### Table of lattice parameter a, density and formation energy for crystals of space group P4/mbm

Using GPAW 26.7.0 with LDA, lattice parameter a, density and formation energy were computed for 9 crystals of space group P4/mbm, and these values make up the table below.

| crystal | a (Å) | density (g/cm³) | formation energy (eV/atom) |
|---|---|---|---|
| ScB2C2 | 5.219 | 3.5 | -0.45 |
| LuB2C2 | 5.262 | 7.9 | -0.46 |
| YB2C2 | 5.290 | 4.6 | -0.53 |
| LiTaO3 | 5.315 | 7.1 | -2.94 |
| LaB2C2 | 5.344 | 5.5 | -0.47 |
| Sr2ZrRuO6 | 5.503 | 6.3 | -2.93 |
| Ta3B2 | 6.112 | 15.5 | -0.71 |
| Ta3Be2 | 6.392 | 13.8 | -0.15 |
| Ta3Ga2 | 6.794 | 14.2 | -0.31 |

- Of all entries, Ta3B2 shows the highest density (15.5 g/cm³), while ScB2C2 shows the lowest (3.5 g/cm³).
- As a rule, though not without exceptions, a larger lattice parameter a goes together with a higher density in this table.
- Against the tendency, LaB2C2 combines a larger lattice parameter a than LuB2C2 (5.344 Å against 5.262 Å) with a density that is lower (5.5 g/cm³ against 7.9 g/cm³).
- Averaged over the 4 crystals that contain tantalum, the density comes to 12.7 g/cm³, compared with 5.6 g/cm³ for the rest.
- Along ScB2C2 3.5 g/cm³, YB2C2 4.6 g/cm³, LaB2C2 5.5 g/cm³, where one element moves down its group, the density goes up with each step.